Listed here are 16 crystals of space group P-3m1 together with their formation energy, volume per atom and shear modulus. All values were obtained from SevenNet-l3i5 calculations carried out in SevenNet 0.13.0.

| crystal | formation energy (eV/atom) | volume per atom (Å³) | shear modulus (GPa) |
|---|---|---|---|
| LiMg2Au | -0.38 | 18.68 | 9 |
| CdSn2S3 | -0.43 | 23.56 | 16 |
| ScGa2InS6 | -0.80 | 21.37 | 22 |
| BaCa2F6 | -3.91 | 16.10 | 27 |
| ZnCu2SiO4 | -1.04 | 10.94 | 35 |
| ScInCu2O4 | -1.76 | 13.61 | 38 |
| MnCrAs2 | -0.25 | 16.33 | 50 |
| Al3CoNiRu | -0.69 | 12.38 | 63 |
| Sr3ZrNb2O9 | -2.89 | 14.03 | 65 |
| AlGa2InO6 | -1.97 | 11.00 | 67 |
| Nb4BPO2 | -0.94 | 12.37 | 69 |
| Ce2TiO6 | -3.16 | 12.22 | 69 |
| Co3Ni2Pd | 0.01 | 11.71 | 79 |
| TaMoC2 | -0.02 | 11.35 | 123 |
| Zr3HfTi2N6 | -1.71 | 11.30 | 125 |
| HfTi2CN2 | -1.50 | 10.62 | 143 |

No clear relation between the volume per atom and the formation energy is apparent in this table. A similar volume per atom, 11.35 Å³ for TaMoC2 and 11.30 Å³ for Zr3HfTi2N6, does not imply a similar formation energy here, since the values are -0.02 eV/atom and -1.71 eV/atom.